### Table of volume per atom and formation energy for crystals that contain magnesium

We calculated the volume per atom and formation energy of 6 crystals that contain magnesium with PET-OMAD-S, using UPET. The table collects the results. Unlike the other columns, the mean atomic mass is taken from the formula alone.

| crystal | volume per atom (Å³) | mean atomic mass (u) | formation energy (eV/atom) |
|---|---|---|---|
| MgGeSb2 (I-42d) | 31.1 | 85.11 | -0.040 |
| Mg3BiSb (C2/m) | 26.6 | 80.73 | -0.309 |
| Mg2SiSnAs4 (I-4) | 25.4 | 61.89 | -0.275 |
| CaMgSi (Pnma) | 22.3 | 30.82 | -0.468 |
| Mg4SiGe3Se12 (R3) | 22.0 | 64.54 | -0.515 |
| Mg3Al (P6_3/mmc) | 20.5 | 24.97 | 0.013 |

The volume per atom ranges from 20.5 Å³ for Mg3Al up to 31.1 Å³ for MgGeSb2. Crystals with a larger volume per atom mostly have a higher mean atomic mass too. Mg2SiSnAs4 and Mg4SiGe3Se12 go against this. Mg2SiSnAs4 has the larger volume per atom, 25.4 Å³ to 22.0 Å³, while its mean atomic mass of 61.89 u is lower than the 64.54 u of Mg4SiGe3Se12.